**A comparison of formation energy, density and mean nearest-neighbour distance among crystals that contain titanium**

This section collects the formation energy, density and mean nearest-neighbour distance of 8 crystals that contain titanium. Every value was obtained from HSE06 calculations carried out in the unnamed code.

| crystal | structure | formation energy (eV/atom) | density (g/cm³) | mean nearest-neighbour distance (Å) |
|---|---|---|---|---|
| CaTiF6 | Fm-3m | −3.8349 | 2.4 | 1.91 |
| ZrTi5O6 | P-62m | −2.6757 | 5.6 | 2.05 |
| HfTi2AlN | Cmcm | −1.0502 | 7.1 | 2.25 |
| ZrHfTiAlN | Amm2 | −1.0376 | 7.5 | 2.30 |
| HfTi2Te3 | P-62c | −0.7496 | 8.4 | 2.80 |
| TiTaAl4 | Amm2 | −0.3945 | 5.9 | 2.71 |
| TiAu4Pt4 | Cm | −0.3447 | 18.5 | 2.73 |
| Ti2W | Cmcm | 0.1596 | 9.4 | 2.60 |

The formation energy and the mean nearest-neighbour distance broadly rise together. Where the formation energy is higher, the mean nearest-neighbour distance is usually larger too. Comparing Ti2W with HfTi2Te3 shows a departure from the tendency: Ti2W has the higher formation energy (0.1596 eV/atom versus −0.7496 eV/atom) but the smaller mean nearest-neighbour distance (2.60 Å versus 2.80 Å).